## Calculated mean nearest-neighbour distances across crystals that contain silver

Using MACE-MPA-0+D3(BJ) in MACE, we calculated the mean nearest-neighbour distances of 12 crystals that contain silver, and the results are listed below. Mean atomic mass needs no calculation of the crystal. It is fixed by the formula. These calculations do not tell us whether all of these crystals can actually be made, and some of them exist only on paper.

```
crystal                    mean nearest-neighbour distance (Å)  mean atomic mass (u)
LiIn2AgSe4 (I-4)                                         2.538                  82.5
Ca3Ag3AsP2 (P-6)                                         2.756                  64.5
CaAgP (P-62m)                                            2.733                  59.6
LiTa2AgO6 (R3)                                           2.002                  57.3
AgAuI2O8 (R3m)                                           1.874                  57.2
MgAg2GeS4 (I-42m)                                        2.340                  55.1
MgAg2GeS4 (I-4)                                          2.336                  55.1
AgNbO3 (cubic perovskite)                                2.171                  49.8
Sc2AlAg3O6 (C2/m)                                        2.007                  44.7
Ag2SO4 (Fddd)                                            1.747                  44.5
NbAgSe2O7 (Cmcm)                                         1.837                  42.8
AgH2N (P4_2/ncm)                                         1.402                  31.0
```

Of all entries, Ca3Ag3AsP2 has the largest mean nearest-neighbour distance at 2.756 Å, and AgH2N has the smallest mean nearest-neighbour distance at 1.402 Å. There is a general tendency for the mean atomic mass to be higher in crystals whose mean nearest-neighbour distance is larger. Counterexample: AgNbO3, mean nearest-neighbour distance 2.171 Å, mean atomic mass 49.8 u, against AgAuI2O8, mean nearest-neighbour distance 1.874 Å, mean atomic mass 57.2 u. The mean nearest-neighbour distance is larger for AgNbO3, the mean atomic mass lower.